The table holds 7 crystals that contain indium. It lists their elastic constant C11 and bulk modulus. GPAW was used to compute these with PBEsol. The mean atomic mass is a property of the formula. The calculations do not produce it.

| crystal | structure | mean atomic mass (u) | C11 (GPa) | bulk modulus (GPa) |
|---|---|---|---|---|
| Sr2InPO6 | Fm-3m | 42 | 309.1 | 176.23 |
| GaInS3 | R3c | 56 | 142.1 | 87.35 |
| InAuTe2 | P3m1 | 142 | 71.0 | 48.59 |
| GaIn2Sb3 | I-4m2 | 111 | 80.8 | 46.44 |
| InCd3 | Cu3Au type | 113 | 88.2 | 56.57 |
| YInCu2 | Heusler | 83 | 143.4 | 98.51 |
| LiInAgPd | F-43m | 84 | 102.6 | 98.69 |

Crystals with a higher elastic constant C11 mostly have a lower mean atomic mass. This is a tendency, not a strict rule. Compare InCd3 with GaIn2Sb3. The elastic constant C11 is higher for InCd3, at 88.2 GPa against 80.8 GPa. The mean atomic mass of InCd3, 113 u, is nevertheless higher than that of GaIn2Sb3, 111 u. Sr2InPO6 has the highest elastic constant C11 in the table, at 309.1 GPa. InAuTe2 has the lowest, at 71.0 GPa.